**Defect formation energy, outward shift of the neighbours and density of states near the Fermi level of point defects in crystals that contain aluminium**

Using the unnamed code with PBEsol, we computed the defect formation energy, outward shift of the neighbours and density of states near the Fermi level of 14 point defects in crystals that contain aluminium. The results are listed in the table.

| crystal | crystal structure | defect | defect formation energy (eV) | mean outward shift of neighbours (Å) | DOS within 0.4 eV of the Fermi level (states/eV per atom) |
|---|---|---|---|---|---|
| Ti3Al5Co4 | Pm | Al-on-Ti antisite (site 2 of 3), cell of 24 atoms | 0.704 | 0.00 | 0.68 |
| AlGa3P2N2 | P3m1 | P vacancy (next to 3 Al and 1 Ga), +2.4% biaxial strain in the (0001) plane, cell of 31 atoms | 2.543 | -0.06 | 0.10 |
| Sr3NbAl2O9 | P-3m1 | Sr-on-Al antisite, cell of 45 atoms | 7.453 | 0.25 | 0.37 |
| SrAlGe | P-6m2 | Sr vacancy, cell of 23 atoms | 2.476 | -0.20 | 0.27 |
| Sc3AlCu2 | P4/mmm | Al-on-Sc antisite (8-fold site), cell of 24 atoms | 0.056 | -0.08 | 0.71 |
| TiTaAl2 | P4/mmm | Ta vacancy, cell of 31 atoms | 1.410 | -0.02 | 0.64 |
| Al3CoNi2 | P-3m1 | Ni-on-Al antisite (next to 2 Co and 6 Ni), cell of 36 atoms | 1.206 | 0.01 | 0.63 |
| NbAlCo2 | Heusler | Co-on-Nb antisite, cell of 32 atoms | 1.429 | -0.02 | 0.64 |
| ZrAl3 | I4/mmm | Zr-on-Al antisite (site 1 of 3), cell of 40 atoms | 3.842 | 0.04 | 0.37 |
| ThAl3 | P6_3/mmc | Al vacancy, cell of 23 atoms | 1.040 | -0.02 | 0.49 |
| Sc2Al3Pd3 | P-4m2 | Al-on-Pd antisite (next to 6 Al, 2 Pd and 4 Sc), cell of 32 atoms | 0.263 | 0.02 | 0.66 |
| TiAl2 | Cmmm | Al vacancy (site 3 of 3), cell of 35 atoms | 1.909 | -0.01 | 0.56 |
| Al10Ni3Rh2 | P4/mmm | Ni-on-Rh antisite, cell of 30 atoms | 0.901 | -0.04 | 0.44 |
| TiNbAl6 | C2/m | Al vacancy (next to 8 Al, 3 Nb and 1 Ti), cell of 23 atoms | 2.869 | -0.05 | 0.51 |

I found that a higher density of states near the Fermi level usually went together with a lower defect formation energy. An exception to this was the Co-on-Nb antisite in NbAlCo2: its density of states near the Fermi level (0.64 states/eV per atom) was higher than that of the Ni-on-Rh antisite in Al10Ni3Rh2 (0.44 states/eV per atom), but its defect formation energy (1.429 eV) was higher than that of the Ni-on-Rh antisite in Al10Ni3Rh2 (0.901 eV). At the top end, the density of states near the Fermi level of the Al-on-Sc antisite in Sc3AlCu2 was 0.71 states/eV per atom. At the bottom end was the P vacancy in AlGa3P2N2, with a density of states near the Fermi level of 0.10 states/eV per atom. Splitting the table into the 3 crystals that contain cobalt and the rest gave a mean density of states near the Fermi level of 0.65 states/eV per atom for the first group and 0.47 states/eV per atom for the second.

The defects had no charge, and the energies assumed that atoms were exchanged with the pure elements.